# Density, volume per atom and band gap of crystals of space group R3m that contain tellurium

The following density, volume per atom and band gap values were obtained from unnamed-code calculations with r2SCAN+rVV10. The set comprised 17 crystals of space group R3m that contain tellurium.

| crystal | density (g/cm³) | volume per atom (Å³) | band gap (eV) |
|---|---|---|---|
| Sc2TeS2 | 3.958 | 23.629 | 0.3 |
| ZnBe3Te3S | 4.884 | 21.558 | 2.1 |
| Mg2Cd3Te5 | 4.983 | 34.120 | 1.6 |
| Sc2GeTe4 | 5.397 | 29.576 | 0.0 |
| InTe | 5.627 | 35.769 | 0.7 |
| Cd2TeSe | 5.701 | 31.415 | 0.6 |
| CuGeAsTe | 5.808 | 24.207 | 0.0 |
| Sb2Te2S | 5.966 | 29.547 | 0.7 |
| Ga2TeSe2 | 5.989 | 23.565 | 0.0 |
| Sb2TeSe2 | 6.070 | 28.948 | 0.5 |
| GeTe | 6.128 | 27.126 | 0.5 |
| GeSb2Te4 | 6.290 | 31.174 | 0.3 |
| Cd3Hg2Te5 | 6.595 | 34.658 | 0.3 |
| Ge2BiSbTe5 | 6.615 | 31.070 | 0.3 |
| BiSbTe2S | 6.649 | 30.871 | 0.4 |
| SnBiSbTe4 | 6.835 | 33.311 | 0.5 |
| WTeS | 8.829 | 21.534 | 0.7 |

Sorting the entries by band gap did not bring any order into the density.